Calculated density and volume per atom of crystals of space group I4_1/amd that contain oxygen

For 11 crystals of space group I4_1/amd that contain oxygen, the density and volume per atom given below were calculated with PET-OMat-S using UPET. Unlike the other columns, the mean atomic mass derives from the formula rather than from the calculations.

| crystal | mean atomic mass (u) | density (g/cm³) | volume per atom (Å³) |
|---|---|---|---|
| HfTiO4 | 48.39 | 6.510 | 12.34 |
| MnFeO2 | 35.70 | 5.334 | 11.11 |
| LuAsO4 | 52.31 | 6.764 | 12.84 |
| YVO4 | 33.97 | 4.103 | 13.75 |
| LiGaO2 | 27.17 | 4.986 | 9.05 |
| LiInO2 | 38.44 | 5.622 | 11.35 |
| SnO2 | 50.24 | 5.874 | 14.20 |
| LiAlO2 | 16.48 | 3.410 | 8.03 |
| CeVO4 | 42.51 | 4.725 | 14.94 |
| LiTlO2 | 60.83 | 8.065 | 12.52 |
| ZrO2 | 41.07 | 4.674 | 14.59 |

A higher mean atomic mass tends to go with a higher density, although not in every case. Take CeVO4 and MnFeO2. The mean atomic mass of CeVO4 is higher, 42.51 u against 35.70 u, but its density, 4.725 g/cm³, is lower than that of MnFeO2, 5.334 g/cm³. Although its atoms are heavier, CeVO4 is the less dense of the two because they take up more room, with a volume per atom of 14.94 Å³ against 11.11 Å³ for MnFeO2. The density increases steadily down the group in the series LiAlO2 3.410 g/cm³, LiGaO2 4.986 g/cm³, LiInO2 5.622 g/cm³, LiTlO2 8.065 g/cm³.